### A table of crystals that contain silicon with their density of states near the Fermi level, mean nearest-neighbour distance and density

We start from a table of 6 crystals that contain silicon. The columns give the density of states near the Fermi level, mean nearest-neighbour distance and density, which were obtained from PBE calculations run in GPAW.

| crystal | DOS within 0.2 eV of the Fermi level (states/eV per atom) | mean nearest-neighbour distance (Å) | density (g/cm³) |
|---|---|---|---|
| TaWSi4 (P4/mmm) | 0.2 | 2.6505 | 9.280 |
| Ti4PdSi (P-6m2) | 0.9 | 2.5537 | 5.677 |
| V6GaSi (Pm-3) | 1.6 | 2.3950 | 6.235 |
| CoPd2Si6 (Immm) | 0.2 | 2.3717 | 5.392 |
| FeSi (zinc blende) | 1.6 | 2.2515 | 3.966 |
| TaSi (I-4m2) | 0.5 | 2.5415 | 10.225 |

The largest mean nearest-neighbour distance in the table belongs to TaWSi4 (2.6505 Å). The smallest belongs to FeSi (2.2515 Å). As a rule, mean nearest-neighbour distance and density move together in this table. A larger mean nearest-neighbour distance tends to come with a higher density, though not in every case. An exception appears with TaWSi4 and TaSi. Although TaWSi4 has the larger mean nearest-neighbour distance (2.6505 Å against 2.5415 Å), its density of 9.280 g/cm³ is lower than the 10.225 g/cm³ of TaSi. The mean nearest-neighbour distance alone does not settle the density. For Ti4PdSi and TaSi, the mean nearest-neighbour distance is 2.5537 Å and 2.5415 Å, nearly equal, but the density is 5.677 g/cm³ and 10.225 g/cm³.